Density and volume per atom of crystals that contain titanium

We calculated density and volume per atom for 13 crystals that contain titanium. The method was PBE, and the program was the unnamed code. The mean atomic mass is not a result of the calculations. It follows from the formula.

| crystal | structure | density (g/cm³) | volume per atom (Å³) | mean atomic mass (u) |
|---|---|---|---|---|
| TiH5 | I4/mmm | 2.7 | 5.4 | 8.82 |
| Mg2Ti3O3 | P1 | 3.8 | 13.3 | 30.03 |
| SrTiO3 | I4/mcm | 5.0 | 12.2 | 36.70 |
| Hf3TiN3 | P6/mmm | 6.5 | 22.9 | 89.34 |
| TiMoSi6 | R3m | 4.3 | 14.9 | 39.04 |
| Ti3SnO8 | Immm | 4.8 | 11.1 | 32.53 |
| TiSn2Te3 | P4mm | 5.1 | 36.3 | 111.35 |
| TiIn2 | P4/mmm | 6.9 | 22.1 | 92.50 |
| TiW3 | P-6m2 | 15.0 | 16.6 | 149.85 |
| Ti2Os | antifluorite | 8.6 | 18.4 | 95.32 |
| Ti4NO3 | P-6m2 | 5.4 | 9.8 | 31.68 |
| TiMoBC2 | P6mm | 5.0 | 12.0 | 35.73 |
| TiH2Cl | P4/mmm | 2.2 | 15.8 | 21.33 |

TiSn2Te3 has the largest volume per atom in the table, at 36.3 Å³. TiH5 has the smallest, at 5.4 Å³. Sorting by the volume per atom roughly sorts the crystals by the mean atomic mass as well, in the same direction. TiH2Cl and TiMoBC2 go against the tendency. The volume per atom is larger for TiH2Cl, at 15.8 Å³ against 12.0 Å³. Its mean atomic mass is still lower, at 21.33 u against 35.73 u. With PBE, calculated volumes are usually a little too large. The densities are correspondingly a little too low.